### Results for crystals of space group I4/mmm: mean nearest-neighbour distance and density

Scope: 11 crystals of space group I4/mmm. Quantities: mean nearest-neighbour distance and density. Method: RPBE, run in GPAW. The mean atomic mass is given for reference. It comes from the formula, not from the calculations. With RPBE, volumes usually come out slightly above measured values, which makes densities slightly too low.

| crystal | mean atomic mass (u) | mean nearest-neighbour distance (Å) | density (g/cm³) |
|---|---|---|---|
| TaAl3 | 65 | 2.75 | 6.7 |
| CaC2 | 21 | 1.71 | 2.1 |
| Fe | 56 | 2.45 | 8.2 |
| TiTa2C3 | 74 | 2.19 | 11.1 |
| In | 115 | 3.39 | 6.7 |
| VAl3 | 33 | 2.69 | 3.6 |
| BaRu2P2 | 80 | 2.57 | 6.4 |
| LiAl3 | 22 | 2.87 | 2.2 |
| LaMn2Si2 | 61 | 2.56 | 5.8 |
| CeAl4 | 50 | 2.74 | 3.9 |
| YRu2Si2 | 69 | 2.56 | 6.8 |

Crystals with a higher density mostly have a higher mean atomic mass as well. Compare Fe and BaRu2P2. The density is 8.2 g/cm³ for Fe and 6.4 g/cm³ for BaRu2P2, and the mean atomic mass is 56 u for Fe and 80 u for BaRu2P2. The crystal with the higher density thus has the lower mean atomic mass, against the tendency. Volume per atom: 20.7 Å³ for BaRu2P2, 11.3 Å³ for Fe. This explains why BaRu2P2 is less dense than Fe despite its heavier atoms, as density equals mean atomic mass over volume per atom.